The table lists longitudinal speed of sound, density of states near the Fermi level and shear modulus for 11 crystals of two elements. I calculated every value with r2SCAN, running GPAW 26.7.0.

| crystal | structure | longitudinal speed of sound (km/s) | DOS within 0.2 eV of the Fermi level (states/eV per atom) | shear modulus (GPa) |
|---|---|---|---|---|
| PtSn2 | fluorite | 3.651 | 0.317 | 26.9 |
| ZrHf | R-3m | 3.917 | 1.426 | 39.7 |
| HfCd2 | cubic Laves | 3.983 | 1.114 | 51.7 |
| CoGe | CsCl type | 5.126 | 0.249 | 41.6 |
| NbPt | Pmma | 5.127 | 0.807 | 107.7 |
| NbCu | P4/mmm | 5.301 | 0.802 | 54.5 |
| NbRu | P4/mmm | 5.669 | 1.113 | 58.9 |
| NbAl | Cmmm | 6.470 | 0.402 | 71.9 |
| FeCo | CsCl type | 6.545 | 0.335 | 117.6 |
| NbB2 | P6/mmm | 9.183 | 0.322 | 211.9 |
| SiC | P3m1 | 12.124 | 0.160 | 182.2 |

Broadly speaking, a crystal with a higher shear modulus also has a higher longitudinal speed of sound, but the pattern is not strict. NbPt and NbRu go the other way. The shear modulus is 107.7 GPa for NbPt and 58.9 GPa for NbRu, so higher for NbPt, but the longitudinal speed of sound of NbPt is lower, 5.127 km/s against 5.669 km/s. In terms of shear modulus, the range runs from 26.9 GPa for PtSn2 up to 211.9 GPa for NbB2.